# Surface energy, ionisation energy and band gap of films that contain strontium

For 12 films that contain strontium, the table reports the surface energy, ionisation energy and band gap, computed at the PBEsol level in the unnamed plane-wave code.

| crystal | crystal structure | film | surface energy (J/m²) | ionisation energy (eV) | band gap (eV) |
|---|---|---|---|---|---|
| SrCl2(100) | Pnnm | 13.2 Å | 0.261 | 7.52 | 5.0 |
| SrSnS2(010) | P2_1/c | 11.7 Å | 0.291 | 3.82 | 1.4 |
| SrS3(010) | Aea2 | 16.1 Å | 0.292 | 4.99 | 1.2 |
| SrAgBiSe3(010) | P2_1/m | 10.4 Å | 0.524 | 5.45 | 1.4 |
| SrSO3(010) | P2_1/m | 15.7 Å | 0.575 | 5.86 | 3.9 |
| SrCdSnH2(11-20) | P3m1 | 9.5 Å | 0.599 | 4.32 | 0.5 |
| SrCa2F6(10-10) | P-3m1 | 10.2 Å | 0.720 | 7.26 | 5.9 |
| SrMg2As2(11-20) | P-3m1 | 4.4 Å | 0.781 | 4.37 | 1.4 |
| SrCoGe2O6(001) | C2/c | 7.9 Å | 0.831 | 4.40 | 0.4 |
| Sr2ZnAsP(100) | Cmc2_1 | 8.4 Å | 0.919 | 3.18 | 0.6 |
| SrBi2O6(11-20) | P-31m | 8.4 Å | 1.017 | 6.94 | 0.8 |
| SrHfO3(100) | Pnma | 11.6 Å | 1.350 | 5.89 | 3.7 |

Crystals with a larger band gap tend to have a higher ionisation energy as well, although the relation is not strict. The tendency does not hold for SrSnS2(010) and SrCoGe2O6(001). Although the band gap of SrSnS2(010) is larger (1.4 eV compared with 0.4 eV), its ionisation energy, 3.82 eV, is lower than that of SrCoGe2O6(001), 4.40 eV. Another exception is found for SrAgBiSe3(010) and SrBi2O6(11-20). Of the two, SrAgBiSe3(010) has the larger band gap, at 1.4 eV against 0.8 eV, while its ionisation energy (5.45 eV) is lower than that of SrBi2O6(11-20) (6.94 eV). Of the crystals listed, SrCl2(100) has the highest ionisation energy (7.52 eV) and Sr2ZnAsP(100) the lowest (3.18 eV).